Computed values of densities of states near the Fermi level for crystals of two elements

For 13 crystals of two elements, the densities of states near the Fermi level were calculated with PW91, using FLEUR, and the results are collected in the following table. All structures used here had been relaxed beforehand, with PBEsol. The mean atomic mass is not a result of the calculations but follows directly from the chemical formula.

| crystal | mean atomic mass (u) | DOS within 0.2 eV of the Fermi level (states/eV per atom) |
|---|---|---|
| Ta3W4 (C2/m) | 182.6 | 0.532 |
| TaSb2 (I4/mcm) | 141.5 | 0.605 |
| TiOs (CsCl type) | 119.0 | 0.215 |
| Al3Pt2 (P-3m1) | 94.2 | 0.173 |
| WO2 (P4_2/mnm) | 71.9 | 0.300 |
| ZrFe2 (cubic Laves) | 67.6 | 0.886 |
| NbN (WC type) | 53.5 | 0.117 |
| SrSi2 (I4_1/amd) | 47.9 | 0.277 |
| AlCo (CsCl type) | 43.0 | 0.408 |
| Al2Cu (Cmcm) | 39.2 | 0.340 |
| Al3Ni (P2_1/m) | 34.9 | 0.391 |
| TiSi2 (Fddd) | 34.7 | 0.364 |
| TiB2 (P6/mmm) | 23.2 | 0.127 |

For the crystals listed here, the density of states near the Fermi level cannot be predicted from the mean atomic mass in any clear way. At one end of the range lies ZrFe2, whose density of states near the Fermi level of 0.886 states/eV per atom is the highest in the table. At the other end lies NbN, with 0.117 states/eV per atom.